We computed change in volume per atom, distance to the site's neighbours and maximum gap near the Fermi level with PBEsol in VASP 6.6.1 for 13 silicon-doped crystals, and the table gives the results.

\begin{tabular}{lrrrrr}
\hline
crystal & crystal structure & defect & change in volume (\%) & mean distance to neighbours (Å) & max. gap near the Fermi level (eV) \\
\hline
ZrSn3O8 & Immm & Si-doped, cell of 24 atoms & -4.585 & 1.868 & 1.69 \\
AlGaInN3 & Imm2 & Si-doped, cell of 30 atoms & -2.521 & 1.795 & 1.53 \\
AlB2N3 & I-4m2 & Si-doped, cell of 30 atoms & -0.684 & 1.751 & 3.01 \\
Al2Ga2As3P & Pm & Si-doped, cell of 32 atoms & -0.223 & 2.364 & 0.78 \\
ScGaCu2O4 & P-3m1 & Si-doped, cell of 32 atoms & -0.215 & 1.859 & 0.68 \\
AlAgO2 & P6\_3/mmc & Si-doped, cell of 32 atoms & 0.384 & 1.827 & 1.14 \\
Al4SbAs2P & Pmm2 & Si-doped, cell of 32 atoms & 0.714 & 2.421 & 0.65 \\
Al5SbAs2P2 & Imm2 & Si-doped, cell of 30 atoms & 0.728 & 2.417 & 0.77 \\
Al2O3 & C2/m & Si-doped, cell of 30 atoms & 1.029 & 1.846 & 4.11 \\
AlBO3 & R-3c & Si-doped, cell of 40 atoms & 2.433 & 1.650 & 4.23 \\
Al5GaN6 & P3m1 & Si-doped, cell of 48 atoms & 3.278 & 2.208 & 0.41 \\
B3AsP2 & Pmm2 & Si-doped, cell of 24 atoms & 3.900 & 2.216 & 0.72 \\
CsY2AsC & P4mm & Si-doped, cell of 30 atoms & 4.533 & 2.817 & 0.35 \\
\hline
\end{tabular}

There is a clear tendency in the table for a larger distance to the site's neighbours to come with a smaller maximum gap near the Fermi level. The tendency does not hold for Si-doped Al2Ga2As3P compared with Si-doped ScGaCu2O4. Although the distance to the site's neighbours of Si-doped Al2Ga2As3P is larger, at 2.364 Å against 1.859 Å, its maximum gap near the Fermi level of 0.78 eV is larger than the 0.68 eV of Si-doped ScGaCu2O4. A mean distance to the site's neighbours of 2.447 Å holds for the 5 crystals that contain arsenic, while the rest average 1.851 Å. For Si-doped AlAgO2 the distance to the site's neighbours is 1.827 Å, for Si-doped Al2O3 it is 1.846 Å, which is nearly the same. The maximum gap near the Fermi level, however, is 1.14 eV for Si-doped AlAgO2 and 4.11 eV for Si-doped Al2O3. At one end of the distance to the site's neighbours range we find Si-doped CsY2AsC with 2.817 Å, and at the other end Si-doped AlBO3 with 1.650 Å.